## Crystals that contain sulfur: band gap and Poisson's ratio

We calculate the band gap and Poisson's ratio of 9 crystals that contain sulfur with PBEsol, using GPAW 26.7.0, and collect the results below. We take the mean atomic mass from the formula. It is not a calculation result.

```
crystal             band gap (eV)  mean atomic mass (u)  Poisson's ratio
Ge3Te2S (Cm)                0.433                 84.19             0.22
ZnCd3TeSe2S (Amm2)          0.000                 90.03             0.35
Li3NbS4 (P-43m)             2.783                 30.25             0.27
ScS (NiAs type)             0.000                 38.51             0.24
Zn4TeSeS2 (P-42m)           1.071                 66.53             0.30
ZnSn3S4 (Pm-3m)             0.000                 68.72             0.31
MgHg2Te2S (P3m1)            0.000                118.79             0.36
MgSn3S4 (Pm-3m)             0.000                 63.58             0.28
ZnCd2HgSe3S (Pm)            0.225                 94.97             0.36
```

The mean Poisson's ratio is 0.34 over the 3 crystals that contain selenium and 0.28 over the others. Crystals with a higher Poisson's ratio mostly have a higher mean atomic mass as well. MgSn3S4 and Ge3Te2S go the other way. MgSn3S4 has the higher Poisson's ratio, 0.28 against 0.22, and still its mean atomic mass is lower, 63.58 u against 84.19 u.

PBEsol usually gives band gaps smaller than the measured values.